This table holds the mean nearest-neighbour distance and heat capacity at 300 K that I calculated for 10 crystals that contain aluminium. The calculations were done with PBEsol in Quantum ESPRESSO 7.5.

| crystal | mean nearest-neighbour distance (Å) | isobaric heat capacity at 300 K (J/(K·mol of atoms)) |
|---|---|---|
| ScAlRh2 (P4/mmm) | 2.665 | 23 |
| ScAlIr2 (P4/mmm) | 2.674 | 23 |
| HfAl3 (I4/mmm) | 2.806 | 23 |
| ScAl3 (Cu3Au type) | 2.877 | 23 |
| Al4RhIr3 (Im-3m) | 2.586 | 23 |
| Al3RhRu2 (P-3m1) | 2.571 | 23 |
| SrAl2Si2 (P-3m1) | 2.641 | 23 |
| Be2AlRh3 (P-3m1) | 2.420 | 22 |
| TiAl2B6 (R-3m) | 1.939 | 16 |
| AlBPN (R3m) | 1.765 | 16 |

Of all the crystals, ScAl3 has the largest mean nearest-neighbour distance, at 2.877 Å, and AlBPN has the smallest, at 1.765 Å. On the whole, a larger mean nearest-neighbour distance goes with a higher heat capacity at 300 K in this table.